### Minimum direct gaps for crystals that contain silicon

For 12 crystals that contain silicon I ran PBEsol0 calculations in PySCF. The table gives the resulting minimum direct gaps. Before computing the values, I relaxed the structures with PBE. The mean atomic mass column comes straight from the formula.

```
crystal	minimum direct gap (eV)	mean atomic mass (u)
SiC (zinc blende)	6.49	20
GeSiC2 (P6_3mc)	5.38	31
GeSiO3 (Amm2)	4.65	30
SiSnC2 (P6_3mc)	4.45	43
Si2SnC3 (P3m1)	3.41	35
SiPbC2 (P6_3mc)	3.10	65
SiGe (zinc blende)	2.94	50
Si2Ge (P3m1)	2.42	43
SiSn (zinc blende)	1.92	73
SiGe (Pmma)	1.75	50
SiGe3 (P3m1)	1.31	61
Si2Sn (P3m1)	1.12	58
```

A higher mean atomic mass tends to go with a smaller minimum direct gap, though not in every case. Compare SiPbC2 and SiGe (Pmma). The mean atomic mass of SiPbC2 is higher (65 u against 50 u), but its minimum direct gap, 3.10 eV, is larger than that of SiGe (Pmma), 1.75 eV. Mean minimum direct gap: 4.57 eV for the 5 crystals that contain carbon, 2.30 eV for the rest.